**The defect formation energy, gap between filled and empty levels and outward shift of the neighbours of chlorine vacancies**

The following table presents calculated values of the defect formation energy, gap between filled and empty levels and outward shift of the neighbours for 7 chlorine vacancies. The calculations were performed in VASP with PBEsol.

```
crystal     crystal structure                                      defect  defect formation energy (eV)  gap between filled and empty levels (eV)  mean outward shift of neighbours (Å)
Cs2PdCl4               P4/mmm                Cl vacancy, cell of 27 atoms                          2.51                                     0.636                                  0.19
BaCl2                    Pnma  Cl vacancy (3-fold site), cell of 23 atoms                          4.40                                     0.490                                  0.03
Li6MgCl8                Fm-3m  Cl vacancy (6-fold site), cell of 29 atoms                          4.61                                     0.334                                 −0.02
BiSeCl                   Pnma                Cl vacancy, cell of 23 atoms                          2.46                                     0.000                                 −0.15
Cs2ScAgCl6              Fm-3m                Cl vacancy, cell of 29 atoms                          3.65                                     0.158                                 −0.64
MgAg6Cl8                Fm-3m  Cl vacancy (6-fold site), cell of 29 atoms                          1.43                                     0.000                                 −0.69
AgCl                rock salt                Cl vacancy, cell of 31 atoms                          0.64                                     0.000                                 −0.72
```

Separating the 3 crystals that contain silver from the remainder gives mean values of the gap between filled and empty levels of 0.053 eV and 0.365 eV, respectively. As a general tendency, rather than a rule, the crystals with a larger gap between filled and empty levels are also those with a larger outward shift of the neighbours. Compared with the Cl vacancy in BiSeCl, the Cl vacancy in Cs2ScAgCl6 has the larger gap between filled and empty levels (0.158 eV against 0.000 eV) and nevertheless the smaller outward shift of the neighbours (−0.64 Å against −0.15 Å), contrary to the tendency.